# A comparison of maximum atomic spin moment and maximum gap near the Fermi level across point defects in crystals that contain germanium

The table below lists the maximum atomic spin moment and maximum gap near the Fermi level of 11 point defects in crystals that contain germanium, as calculated with PBE in CP2K. Relaxation of the crystal structures was carried out in advance with PBEsol.

| crystal | crystal structure | defect | max. spin moment of an atom (μB) | max. gap near the Fermi level (eV) |
|---|---|---|---|---|
| MgGeN2 | R-3m | middle pair of C dopants, cell of 28 atoms | 0.000 | 1.773 |
| Ge2SnN4 | R3m | Ga-doped, cell of 28 atoms | 0.122 | 1.365 |
| SiGeO4 | C222_1 | Al-doped, cell of 24 atoms | 0.191 | 4.421 |
| SiGeN2O | P2_1 | N vacancy (next to 1 Ge and 2 Si), cell of 29 atoms | 0.359 | 1.471 |
| Si2GeN4 | P2_1/m | N vacancy (site 1 of 4), cell of 27 atoms | 0.399 | 1.205 |
| Si3Ge3N8 | R3 | 6.25% C | 0.718 | 1.492 |
| Si5GeN8 | Pm | 6.25% C | 0.759 | 2.850 |
| HfGeO4 | Pmn2_1 | V-doped, cell of 24 atoms | 1.048 | 0.877 |
| Ge3N4 | P31c | Ge vacancy (site 2 of 2), cell of 27 atoms | 1.051 | 1.216 |
| GeO2 | P4_2/mnm | Fe-doped, cell of 24 atoms | 1.687 | 0.673 |
| Na3Cr3GeO8 | P2/m | H interstitial, cell of 31 atoms | 3.611 | 0.989 |

A larger maximum atomic spin moment is, for the most part, accompanied by a smaller maximum gap near the Fermi level. Si5GeN8 with 6.25% C departs from this trend. Its maximum atomic spin moment is larger than that of Ga-doped Ge2SnN4 (0.759 μB against 0.122 μB), yet its maximum gap near the Fermi level is larger (2.850 eV against 1.365 eV).

The comparison of Al-doped SiGeO4 with MgGeN2 (middle pair of C dopants) likewise departs from the trend. Here Al-doped SiGeO4 exhibits the larger maximum atomic spin moment (0.191 μB versus 0.000 μB), yet its maximum gap near the Fermi level of 4.421 eV is larger than the 1.773 eV found for MgGeN2 (middle pair of C dopants). The 5 crystals that contain silicon have a mean maximum gap near the Fermi level of 2.288 eV, compared with 1.149 eV for the remainder. The maximum gap near the Fermi level ranges from 0.673 eV for Fe-doped GeO2 to 4.421 eV for Al-doped SiGeO4.